The data set covers 10 point defects in crystals that contain mercury. For each crystal it gives distance to the site's neighbours and change in volume per atom, calculated with r2SCAN using VASP.

```
crystal      crystal structure                      defect  mean distance to neighbours (Å)  change in volume (%)
Zn3HgS4                   P3m1                    5.56% Au                            2.475                 0.313
CdHgTeSe                  Pmm2                    12.5% Sb                            2.732                −0.239
ZnCd2HgTe4                P3m1  Bi-doped, cell of 32 atoms                            2.785                 0.215
Cd5HgTe3S3                P3m1                    16.7% Bi                            2.931                 0.256
HgPd                    P4/mmm                       5% Au                            2.954                 0.682
ZnCd2Hg3Se6                 Cm                    16.7% Cl                            3.051                 8.961
Hg3Te2Se                 I-4m2   I-doped, cell of 30 atoms                            3.197                 2.832
HgTe               zinc blende                     6.25% I                            3.199                 2.136
KHg2                      Imma  La-doped, cell of 24 atoms                            3.763                −3.882
CsHg2              cubic Laves   K-doped, cell of 24 atoms                            3.889                −1.859
```

The change in volume per atom ranges from −3.882 % for La-doped KHg2 to 8.961 % for ZnCd2Hg3Se6 with 16.7% Cl. The change in volume per atom does not follow the distance to the site's neighbours in any clear way here. The mean change in volume per atom is 3.851 % for the 3 crystals that contain selenium. For the remaining crystals it is −0.306 %.